**Crystals that contain chlorine and their calculated mean nearest-neighbour distance, density, band gap and formation energy**

The table below lists the mean nearest-neighbour distance, density, band gap and formation energy of 13 crystals that contain chlorine, all calculated with LDA in VASP 6.6.1.

| crystal | mean nearest-neighbour distance (Å) | density (g/cm³) | band gap (eV) | formation energy (eV/atom) |
|---|---|---|---|---|
| Na2CaH2Cl2 (P4/mmm) | 2.47 | 1.7 | 2.2 | -1.2075 |
| K5TeCl3 (P-62m) | 3.01 | 1.8 | 0.4 | -1.5009 |
| Cs5SeCl3 (P-62m) | 3.28 | 2.9 | 0.8 | -1.5726 |
| Na2AlAuCl6 (P4/mmm) | 2.49 | 3.3 | 0.0 | -1.3076 |
| Rb2SnCl6 (Fm-3m) | 2.66 | 3.6 | 2.1 | -1.6950 |
| Li2BiCl5 (I4/m) | 2.39 | 3.7 | 2.1 | -1.5226 |
| MgCdAsCl (P3m1) | 2.52 | 3.9 | 0.0 | -0.5799 |
| Rb2TeBr3Cl3 (Fmm2) | 2.81 | 4.1 | 1.7 | -1.4088 |
| Zn6P3Br2Cl (P31m) | 2.32 | 4.3 | 0.0 | -0.4454 |
| CaMoSe2Cl (I-4m2) | 2.52 | 4.3 | 0.0 | -0.9387 |
| TiAsCl (P3m1) | 2.47 | 4.5 | 0.4 | -1.0223 |
| PbClF (P4/nmm) | 2.67 | 7.6 | 3.2 | -1.9934 |
| Au2Cl3 (R-3c) | 2.56 | 7.8 | 0.0 | -0.1555 |

- The formation energy ranges from -1.9934 eV/atom for PbClF to -0.1555 eV/atom for Au2Cl3.
- There is a general tendency in the table for the band gap to be smaller when the formation energy is higher.
- An exception is found in Na2CaH2Cl2 and Cs5SeCl3, where the crystal with the higher formation energy, Na2CaH2Cl2 (-1.2075 eV/atom against -1.5726 eV/atom), has the larger band gap, 2.2 eV against 0.8 eV.
- K5TeCl3 and Li2BiCl5 have nearly the same formation energy (-1.5009 eV/atom and -1.5226 eV/atom), but clearly different values of band gap, 0.4 eV and 2.1 eV.

As is usual for LDA, the calculated band gaps here are likely to be smaller than the measured ones.